### Table of mean nearest-neighbour distance, effective hole mass and minimum direct gap for crystals of space group P3m1

For 12 crystals of space group P3m1 I calculated the mean nearest-neighbour distance, effective hole mass and minimum direct gap with PBE, using VASP. The results are in the table below.

| crystal | mean nearest-neighbour distance (Å) | hole mass (mₑ) | minimum direct gap (eV) |
|---|---|---|---|
| ZrSi2GeO8 | 1.668 | 1.86 | 3.92 |
| ScAlGa4N6 | 1.967 | 0.67 | 2.20 |
| Zn2GeO3 | 2.027 | 1.99 | 1.02 |
| ScGaIn2N4 | 2.076 | 0.65 | 0.83 |
| Zn3HgSeS3 | 2.404 | 0.31 | 0.74 |
| Zn8Te3SeS4 | 2.426 | 0.25 | 0.46 |
| YGaP2 | 2.481 | 1.57 | 0.98 |
| Zn6Te2Se3S | 2.484 | 0.21 | 0.34 |
| Al6SbAs5 | 2.496 | 0.28 | 0.65 |
| Zn6TeSe5 | 2.499 | 0.27 | 0.38 |
| Mg2ZnTe2S | 2.603 | 0.37 | 0.58 |
| ZnCd2Te2Se | 2.672 | 0.14 | 0.37 |

The largest mean nearest-neighbour distance in the table belongs to ZnCd2Te2Se (2.672 Å), the smallest to ZrSi2GeO8 (1.668 Å). Where the mean nearest-neighbour distance is larger, the minimum direct gap is usually smaller. One case against the trend: for Mg2ZnTe2S the mean nearest-neighbour distance is 2.603 Å and the minimum direct gap is 0.58 eV, for Zn6Te2Se3S the mean nearest-neighbour distance is 2.484 Å and the minimum direct gap is 0.34 eV. The larger mean nearest-neighbour distance here comes with the larger minimum direct gap.